Calculated shear modulus, formation energy and bulk modulus of crystals of four elements

Listed here are the shear modulus, formation energy and bulk modulus of 9 crystals of four elements, as obtained from PET-OMAD-S calculations run in UPET 0.3.1.

| crystal | shear modulus (GPa) | formation energy (eV/atom) | bulk modulus (GPa) |
|---|---|---|---|
| Cs2InAgCl6 (Fm-3m) | 12.15 | -1.4377 | 31.81 |
| Mg2Zn2Te3Se (Pm) | 16.51 | -0.6365 | 42.04 |
| Cd4TeSe2S (P-42m) | 14.81 | -0.5176 | 50.00 |
| Zn3CdTe2Se2 (Cmm2) | 21.37 | -0.4927 | 51.83 |
| AlB5As3N3 (Cm) | 107.96 | -0.1871 | 164.96 |
| YScInN3 (Imm2) | 99.44 | -1.2250 | 170.52 |
| Ta3ZnMo3Ge (R3) | 93.13 | -0.1383 | 204.16 |
| Sc4AlInN6 (C2/m) | 130.90 | -1.5245 | 206.56 |
| Sc6AlGa3N10 (Amm2) | 152.92 | -1.3673 | 211.19 |

Of the crystals in the table, Ta3ZnMo3Ge has the highest formation energy (-0.1383 eV/atom) and Sc4AlInN6 the lowest (-1.5245 eV/atom). Sorting the crystals by formation energy does not bring the shear modulus into any recognisable order. Averaged over the 3 crystals that contain indium, the formation energy is -1.3957 eV/atom. The remaining crystals give a mean of -0.5566 eV/atom.